Calculated maximum gap near the Fermi level, outward shift of the neighbours and defect formation energy for carbon vacancies

This table collects 12 carbon vacancies. Their maximum gap near the Fermi level, outward shift of the neighbours and defect formation energy were calculated with VASP at the PBEsol level.

| crystal | crystal structure | defect | max. gap near the Fermi level (eV) | mean outward shift of neighbours (Å) | defect formation energy (eV) |
|---|---|---|---|---|---|
| ZrSiC2 | P3m1 | C vacancy (next to 1 Si and 3 Zr), cell of 31 atoms | 0.51 | -0.096 | 1.0 |
| TiSiC2 | P3m1 | C vacancy (next to 1 Si and 3 Ti), cell of 35 atoms | 0.78 | -0.143 | 1.0 |
| HfSiC2 | P3m1 | C vacancy (site 3 of 6), cell of 35 atoms | 0.69 | 0.032 | 1.6 |
| Si2CSO | Cc | C vacancy, cell of 29 atoms | 1.91 | -0.143 | 1.6 |
| Si5PbC6 | Cm | C vacancy (site 2 of 6), cell of 23 atoms | 0.85 | 0.374 | 1.6 |
| ZnCdC4S4N4 | I-4 | C vacancy, cell of 27 atoms | 0.88 | -0.301 | 1.9 |
| Al4C3 | R-3m | C vacancy (6-fold site), +1.5% biaxial strain in the (0001) plane, cell of 48 atoms | 0.57 | 0.055 | 2.4 |
| ScAlCO | P6_3mc | C vacancy, cell of 31 atoms | 0.82 | 0.081 | 2.5 |
| GeC | R3m | C vacancy (site 5 of 5), cell of 29 atoms | 0.50 | -0.070 | 3.2 |
| Si4SnC5 | I-4 | C vacancy (next to 3 Si and 1 Sn), cell of 29 atoms | 1.08 | -0.053 | 3.2 |
| SiC | P3m1 | C vacancy (site 4 of 5), cell of 39 atoms | 0.55 | 0.003 | 3.3 |
| CaCN2 | R-3m | C vacancy, −0.5% biaxial strain in the (0001) plane, cell of 31 atoms | 2.35 | -0.597 | 3.4 |

Averaged over the 7 crystals that contain silicon, the defect formation energy is 1.9 eV. For the remaining crystals it is 2.7 eV. We see no clear connection between maximum gap near the Fermi level and defect formation energy across these crystals.

We treat the defects as neutral and take the pure elements as the source and sink for added or removed atoms.